## Calculated values of Poisson's ratios for a set of crystals of space group Cmmm

This table collects 11 crystals of space group Cmmm. Their Poisson's ratios were calculated with MACE 0.3.16 at the MACE-MPA-0 level. Keep in mind that the mean atomic mass comes from the chemical formula, not from the calculations.

```
crystal,mean atomic mass (u),Poisson's ratio
Mn7Co,55,0.17
Zr3HfC2N2,63,0.22
ZnFe2B2,40,0.22
W2MoO9,51,0.25
Ba3Zr2HfO9,61,0.26
Co2NiPd,71,0.27
SrPd4Pt,118,0.31
Al4CoPtRh2,71,0.33
Hf3WO8,71,0.33
Cu3Ir,96,0.35
TiAl2W,71,0.39
```

Crystals with a higher Poisson's ratio tend to have a higher mean atomic mass as well, though not in every case. An example that goes the other way: the Poisson's ratio of TiAl2W (0.39) is higher than that of SrPd4Pt (0.31), and still TiAl2W has a lower mean atomic mass, 71 u compared with 118 u.

Of the crystals in the table, 3 contain tungsten. Their mean Poisson's ratio is 0.32, while the rest average 0.27. The Poisson's ratio spans from 0.17 for Mn7Co up to 0.39 for TiAl2W.